Calculated elastic constant C13, bulk modulus, maximum zone-centre phonon frequency without LO shift and elastic constant C33 of crystals that contain titanium

This table covers 11 crystals that contain titanium. The elastic constant C13, bulk modulus, maximum zone-centre phonon frequency without LO shift and elastic constant C33 shown for each were computed with PET-OMat-S, and the runs were done in UPET.

```
crystal            C13 (GPa)  bulk modulus (GPa)  max. phonon at Γ, no LO shift (cm⁻¹)  C33 (GPa)
TiCdCu2S4 (I-42m)         63               72.26                                397.79       87.2
ScTiInC (P-6m2)           33               96.90                                524.28      191.5
TiNbAsC (R3m)            141              176.35                                585.39      254.3
Ti3CrN4 (P-6m2)          187              258.54                                592.26      615.4
TiMoN (I4_1md)           141              203.36                                611.53      235.2
ZrTi2VN4 (P4/mmm)        121              248.88                                632.92      462.5
Ti4ZnGaC2 (P-6m2)         55              121.55                                639.93      212.3
HfTi4C2N3 (R3m)          149              253.29                                671.57      456.7
TiTaWC3 (I4mm)           170              317.16                                690.29      595.5
TiTaVC3 (I4mm)           124              276.05                                700.73      574.4
TiO2 (P4_2/mnm)          152              210.18                                769.00      467.2
```

Of all the crystals listed, Ti3CrN4 has the highest elastic constant C33 (615.4 GPa) and TiCdCu2S4 the lowest (87.2 GPa). On the whole, a higher elastic constant C33 goes with a higher bulk modulus, but not in every case. Compare TiO2 and HfTi4C2N3. The elastic constant C33 is higher for TiO2 (467.2 GPa against 456.7 GPa), but the bulk modulus of TiO2 is lower (210.18 GPa against 253.29 GPa), contrary to the trend.